**Work function, density of states near the Fermi level, mean nearest-neighbour distance and surface energy of films with (10-10) faces**

For 11 films with (10-10) faces, we collect here the work function, density of states near the Fermi level, mean nearest-neighbour distance and surface energy as obtained from PBEsol calculations carried out in VASP.

```
crystal          crystal structure    film  work function (eV)  DOS within 0.2 eV of the Fermi level (states/eV per atom)  mean nearest-neighbour distance (Å)  surface energy (J/m²)
CoAg(10-10)                   R-3m   3.9 Å                4.68                                                       1.66                                2.451                   1.51
Ag(10-10)                      hcp   9.9 Å                4.53                                                       0.29                                2.819                   1.01
NbReSi(10-10)                P-62m  17.7 Å                4.53                                                       0.57                                2.509                   2.87
WB2(10-10)                P6_3/mmc  10.1 Å                4.49                                                       0.22                                1.901                   3.49
AlNi(10-10)                   R-3m   5.5 Å                4.43                                                       0.73                                2.391                   1.86
Ta2NbC3(10-10)               P-3m1   8.2 Å                4.28                                                       0.37                                2.079                   3.62
In(10-10)                      hcp   8.7 Å                4.07                                                       0.50                                3.244                   0.42
NbMo2(10-10)                 P-3m1  15.5 Å                4.07                                                       0.71                                2.644                   3.20
HfTi2CN2(10-10)              P-3m1  10.7 Å                4.03                                                       0.37                                2.055                   3.21
TiC(10-10)                P6_3/mmc  12.4 Å                3.76                                                       0.14                                2.043                   1.99
MgScPtSi(10-10)             P6_3mc   7.5 Å                3.34                                                       0.45                                2.568                   1.64
```

A larger mean nearest-neighbour distance generally goes along with a lower surface energy in this set. An example of an exception is provided by NbMo2(10-10) and CoAg(10-10). The mean nearest-neighbour distance is larger for NbMo2(10-10) (2.644 Å) than for CoAg(10-10) (2.451 Å), but the surface energy is higher for NbMo2(10-10), at 3.20 J/m² against 1.51 J/m². Another exception is found in NbReSi(10-10) and AlNi(10-10). Here NbReSi(10-10) has the larger mean nearest-neighbour distance, 2.509 Å against 2.391 Å for AlNi(10-10), while its surface energy of 2.87 J/m² is higher than that of AlNi(10-10), which is 1.86 J/m². A similar mean nearest-neighbour distance does not guarantee a similar surface energy. For Ta2NbC3(10-10) and TiC(10-10), the mean nearest-neighbour distances are 2.079 Å and 2.043 Å, while the surface energies are 3.62 J/m² and 1.99 J/m². Of all entries, In(10-10) shows the largest mean nearest-neighbour distance and WB2(10-10) the smallest.